**Calculated mean nearest-neighbour distance, longitudinal speed of sound, elastic constant C12 and elastic constant C11 for crystals that contain lutetium**

The following table contains calculated values: the mean nearest-neighbour distance, longitudinal speed of sound, elastic constant C12 and elastic constant C11 of 7 crystals that contain lutetium, obtained with rev-vdW-DF2 in CP2K.

```
crystal    structure  mean nearest-neighbour distance (Å)  longitudinal speed of sound (km/s)  C12 (GPa)  C11 (GPa)
LuH2        fluorite                                 2.15                                 4.4      68.96     159.08
LuPd3     Cu3Au type                                 2.87                                 4.4     121.27     212.83
LuAl2    cubic Laves                                 2.88                                 5.1      36.05     184.96
LuAl3     Cu3Au type                                 2.95                                 5.3      38.03     165.79
LuGa3     Cu3Au type                                 2.96                                 3.7      44.65     118.74
LuZn       CsCl type                                 3.00                                 3.5      54.61      99.09
LuIn3     Cu3Au type                                 3.24                                 3.2      42.88      84.80
```

A tendency can be seen in the table: a higher elastic constant C11 mostly comes with a higher longitudinal speed of sound. LuPd3 and LuAl3 form an exception: with elastic constant C11 values of 212.83 GPa and 165.79 GPa, the longitudinal speed of sound of LuPd3 (4.4 km/s) is lower than that of LuAl3 (5.3 km/s). The longitudinal speed of sound decreases at every step of the series LuAl3 5.3 km/s, LuGa3 3.7 km/s, LuIn3 3.2 km/s, in which one element is replaced by the next one down its group. The longitudinal speed of sound ranges from 3.2 km/s for LuIn3 to 5.3 km/s for LuAl3.